**Computed density and volume per atom of elemental crystals**

I ran rPW86PBE calculations in ABACUS for 9 elemental crystals, and the table gives the resulting density and volume per atom.

\begin{tabular}{lrrr}
\hline
crystal & structure & density (g/cm³) & volume per atom (Å³) \\
\hline
Si & diamond & 2.2 & 20.92 \\
Au & fcc & 17.0 & 19.23 \\
Cu & fcc & 8.5 & 12.45 \\
Na & bcc & 1.0 & 36.49 \\
Hf & hcp & 12.9 & 22.94 \\
Al & fcc & 2.7 & 16.60 \\
Ni & fcc & 8.6 & 11.27 \\
Pb & fcc & 10.1 & 34.03 \\
Ta & bcc & 16.0 & 18.76 \\
\hline
\end{tabular}

- In this set of crystals, the density and the volume per atom do not appear to be related in any clear way.
- Dividing the mean atomic mass (in u) by the volume per atom (in Å³) and multiplying by 1.6605 gives the density in g/cm³.
- The density ranges from 1.0 g/cm³ for Na to 17.0 g/cm³ for Au.